### Calculated mean nearest-neighbour distance and density of crystals of three elements

For 10 crystals of three elements, the mean nearest-neighbour distance and density below were calculated with r2SCAN using the unnamed code. The mean atomic mass is not calculated but follows from the formula.

<table>
<tr><th>crystal</th><th>structure</th><th>mean nearest-neighbour distance (Å)</th><th>mean atomic mass (u)</th><th>density (g/cm³)</th></tr>
<tr><td>Si2N2O</td><td>Imm2</td><td>1.663</td><td>20.04</td><td>2.78</td></tr>
<tr><td>LuNbS4</td><td>I4_1/a</td><td>2.380</td><td>66.02</td><td>4.96</td></tr>
<tr><td>Zr2SiN3</td><td>P-3m1</td><td>2.099</td><td>42.09</td><td>6.61</td></tr>
<tr><td>MnFeNi6</td><td>Cmmm</td><td>2.474</td><td>57.87</td><td>8.73</td></tr>
<tr><td>Hf4AlN3</td><td>P6_3/mmc</td><td>2.326</td><td>97.87</td><td>11.94</td></tr>
<tr><td>ZrV6N7</td><td>R-3</td><td>1.940</td><td>35.35</td><td>6.35</td></tr>
<tr><td>ScAl3N4</td><td>P3m1</td><td>1.913</td><td>22.74</td><td>3.33</td></tr>
<tr><td>HfInCu2</td><td>Heusler</td><td>2.749</td><td>105.10</td><td>10.91</td></tr>
<tr><td>Li2AgGe</td><td>R-3m</td><td>2.615</td><td>48.59</td><td>5.31</td></tr>
<tr><td>MgCr2O4</td><td>I4_1/amd</td><td>1.972</td><td>27.47</td><td>4.42</td></tr>
</table>

Of these crystals, HfInCu2 has the largest mean nearest-neighbour distance, at 2.749 Å, and Si2N2O the smallest mean nearest-neighbour distance, at 1.663 Å. As a rule, the mean nearest-neighbour distance is larger where the mean atomic mass is higher. Against this, Hf4AlN3 has a higher mean atomic mass than Li2AgGe (97.87 u against 48.59 u) but a smaller mean nearest-neighbour distance (2.326 Å against 2.615 Å).